Outward shift of the neighbours, defect formation energy and maximum shift of a host atom for a set of point defects in crystals that contain tin

The table lists the outward shift of the neighbours, defect formation energy and maximum shift of a host atom of 12 point defects in crystals that contain tin, calculated with PBE in GPAW.

```
crystal       crystal structure                                                               defect  mean outward shift of neighbours (Å)  defect formation energy (eV)  max. shift of a host atom (Å)
Si8Ge3Sn                   P3m1                    Ge-on-Si antisite (site 3 of 8), cell of 36 atoms                                 0.044                        -0.024                           0.04
CdCu2SnTe4                I-42m                                         Cu vacancy, cell of 31 atoms                                -0.095                         0.438                           0.12
Ge7Sn                     I-42m                    Sn-on-Ge antisite (site 2 of 3), cell of 32 atoms                                 0.117                         0.240                           0.12
Ge3Sn                    P6_3mc                                  Ge-on-Sn antisite, cell of 32 atoms                                -0.112                        -0.136                           0.12
Ge5Sn                      P3m1                    Sn-on-Ge antisite (site 2 of 5), cell of 24 atoms                                 0.108                        -0.092                           0.13
SnO2                   P4_2/mnm  Sn vacancy, +3% biaxial strain in the (001) plane, cell of 23 atoms                                 0.140                         6.736                           0.16
Si5SnC6                      R3                           Si vacancy (site 3 of 3), cell of 23 atoms                                 0.238                         7.609                           0.24
Mg2GeSnO6                    R3                                         Ge vacancy, cell of 39 atoms                                 0.243                        10.796                           0.30
Si7Sn5                     P3m1                           Si vacancy (site 2 of 7), cell of 35 atoms                                -0.351                         1.713                           0.38
SnGeSiC                    P3m1                                         Sn vacancy, cell of 35 atoms                                 0.346                         2.959                           0.45
CdSnCl6                       –                                  Sn vacancy, sheet, cell of 31 atoms                                -0.278                         8.511                           0.53
Si10Ge12SnPb                 P1                          Si vacancy (site 6 of 10), cell of 23 atoms                                -0.304                         2.059                           0.58
```

The largest maximum shift of a host atom in the table belongs to the Si vacancy in Si10Ge12SnPb (0.58 Å), the smallest to the Ge-on-Si antisite in Si8Ge3Sn (0.04 Å). The defect formation energy generally follows the maximum shift of a host atom. A larger maximum shift of a host atom usually comes with a higher defect formation energy, though not in every case.

One counterexample is the Si vacancy in Si10Ge12SnPb, whose maximum shift of a host atom of 0.58 Å is larger than that of the Ge vacancy in Mg2GeSnO6 (0.30 Å), although its defect formation energy, 2.059 eV, is lower than the 10.796 eV of the Ge vacancy in Mg2GeSnO6. The Si vacancy in Si7Sn5 and the Sn vacancy in SnO2 also go against the trend. The Si vacancy in Si7Sn5 has the larger maximum shift of a host atom of the two, 0.38 Å against 0.16 Å, and still its defect formation energy is lower, with 1.713 eV for the Si vacancy in Si7Sn5 and 6.736 eV for the Sn vacancy in SnO2. Defect energies here are for neutral defects, with atoms exchanged with the pure elements.